For 14 crystals that contain tellurium we have calculated the formation energy, density of states near the Fermi level, density and volume per atom with PBEsol, using ABINIT, and the results are collected in the following table.

| crystal | structure | formation energy (eV/atom) | DOS within 0.2 eV of the Fermi level (states/eV per atom) | density (g/cm³) | volume per atom (Å³) |
|---|---|---|---|---|---|
| GaCuTeO | P3m1 | −0.4149 | 0.50 | 6.336 | 18.140 |
| ZrTe | NiAs type | −0.9345 | 0.38 | 7.822 | 23.227 |
| K2TeBrF6 | Fm-3m | −1.9523 | 0.38 | 2.825 | 23.494 |
| Cd3TeSe2 | P-3m1 | −0.3990 | 0.25 | 7.231 | 23.836 |
| Rb2TeBrF6 | Fm-3m | −1.9995 | 0.39 | 3.427 | 23.863 |
| Cu3SbTe4 | P-43m | 0.0630 | 0.54 | 7.147 | 23.897 |
| Cs2TeBrF6 | Fm-3m | −2.0601 | 0.40 | 3.958 | 24.640 |
| GeSb2Te2Se2 | R-3m | −0.0175 | 0.43 | 6.653 | 26.005 |
| Cu2GeTe3 | Imm2 | −0.0465 | 0.18 | 6.141 | 26.253 |
| GeBi2Te2Se2 | R-3m | −0.0431 | 0.41 | 7.805 | 27.468 |
| ZrWTe8 | P422 | −0.2808 | 0.29 | 7.413 | 29.026 |
| ZnPb2Te3 | P-3m1 | −0.2643 | 0.09 | 8.081 | 29.541 |
| LaTe | rock salt | −1.6081 | 0.69 | 6.785 | 32.611 |
| CdSnTeSe | P3m1 | −0.3098 | 0.06 | 5.553 | 32.723 |

Comparing the density of states near the Fermi level with the volume per atom, we find no clear pattern connecting the two for these crystals. The density of states near the Fermi level ranges from 0.06 states/eV per atom for CdSnTeSe up to 0.69 states/eV per atom for LaTe.